Below are 10 films with (11-20) faces. The columns give their ionisation energy and minimum direct gap. These values come from revPBE calculations in Quantum ESPRESSO. The geometry of each crystal was first relaxed with PBEsol.

<table>
<tr><th>crystal</th><th>crystal structure</th><th>film</th><th>ionisation energy (eV)</th><th>minimum direct gap (eV)</th></tr>
<tr><td>ZnHgSe2(11-20)</td><td>P3m1</td><td>8.3 Å</td><td>5.51</td><td>1.312</td></tr>
<tr><td>CdHgSeS(11-20)</td><td>–</td><td>8 Å, Se at the surface</td><td>5.61</td><td>1.399</td></tr>
<tr><td>MgCdSeS(11-20)</td><td>P3m1</td><td>8.3 Å</td><td>6.16</td><td>2.470</td></tr>
<tr><td>B2PN(11-20)</td><td>R3m</td><td>8.7 Å</td><td>4.74</td><td>0.992</td></tr>
<tr><td>SnPbTeSe(11-20)</td><td>R3m</td><td>8.7 Å</td><td>4.44</td><td>0.868</td></tr>
<tr><td>KLuF4(11-20)</td><td>R-3m</td><td>7.8 Å</td><td>7.59</td><td>6.528</td></tr>
<tr><td>InBP2(11-20)</td><td>R3m</td><td>9.1 Å</td><td>4.64</td><td>0.590</td></tr>
<tr><td>GaAlP2(11-20)</td><td>P3m1</td><td>11.5 Å</td><td>5.51</td><td>1.820</td></tr>
<tr><td>GaSb(11-20)</td><td>wurtzite</td><td>8.6 Å</td><td>4.69</td><td>1.369</td></tr>
<tr><td>Mg2Zn2SeS3(11-20)</td><td>P3m1</td><td>9.8 Å</td><td>5.84</td><td>2.678</td></tr>
</table>

KLuF4(11-20) has the highest ionisation energy in the table, at 7.59 eV. SnPbTeSe(11-20) has the lowest, at 4.44 eV. Crystals with a higher ionisation energy mostly have a larger minimum direct gap as well. This is a tendency, not a strict rule. An exception: ZnHgSe2(11-20) has an ionisation energy of 5.51 eV, above the 4.69 eV of GaSb(11-20). Its minimum direct gap, 1.312 eV, is smaller than the 1.369 eV of GaSb(11-20).